Computed maximum shift of a host atom, defect formation energy and outward shift of the neighbours of point defects in crystals that contain nitrogen

Here you will find calculated values of the maximum shift of a host atom, defect formation energy and outward shift of the neighbours for 10 point defects in crystals that contain nitrogen. The calculations were done with r2SCAN in VASP.

| crystal | crystal structure | defect | max. shift of a host atom (Å) | defect formation energy (eV) | mean outward shift of neighbours (Å) |
|---|---|---|---|---|---|
| Ta6CN2 | P312 | N vacancy (site 1 of 2), cell of 26 atoms | 0.03 | 4.0 | 0.01 |
| YSc2In2N5 | R3m | Y-on-In antisite (site 1 of 2), cell of 30 atoms | 0.05 | -3.9 | 0.03 |
| ZrTiCN | R3m | Ti-on-Zr antisite, cell of 28 atoms | 0.06 | 0.2 | -0.06 |
| Zr2Hf3N5 | R-3m | Zr vacancy, cell of 29 atoms | 0.08 | 2.1 | 0.06 |
| ScGaN2 | R-3m | Sc vacancy, cell of 27 atoms | 0.11 | 9.1 | 0.10 |
| W2MoN3 | Amm2 | W vacancy (site 2 of 2), cell of 29 atoms | 0.11 | -2.7 | 0.07 |
| Al5InN6 | Cm | N vacancy (site 3 of 6), cell of 35 atoms | 0.14 | 6.4 | 0.02 |
| NaTaN2 | R-3m | Ta vacancy, cell of 27 atoms | 0.20 | 11.8 | 0.20 |
| YIn3N4 | Pm-3m | In vacancy, cell of 31 atoms | 0.20 | 4.2 | 0.19 |
| YScInN3 | Imm2 | Sc vacancy, cell of 29 atoms | 0.26 | 9.3 | 0.23 |

The outward shift of the neighbours ranges from -0.06 Å for the Ti-on-Zr antisite in ZrTiCN to 0.23 Å for the Sc vacancy in YScInN3. Crystals with a larger outward shift of the neighbours mostly have a larger maximum shift of a host atom as well, though not in every case. The Zr vacancy in Zr2Hf3N5 and the N vacancy in Al5InN6 go against this tendency. The outward shift of the neighbours of the Zr vacancy in Zr2Hf3N5 (0.06 Å) is larger than that of the N vacancy in Al5InN6 (0.02 Å), yet its maximum shift of a host atom (0.08 Å) is smaller than the maximum shift of a host atom of the N vacancy in Al5InN6 (0.14 Å).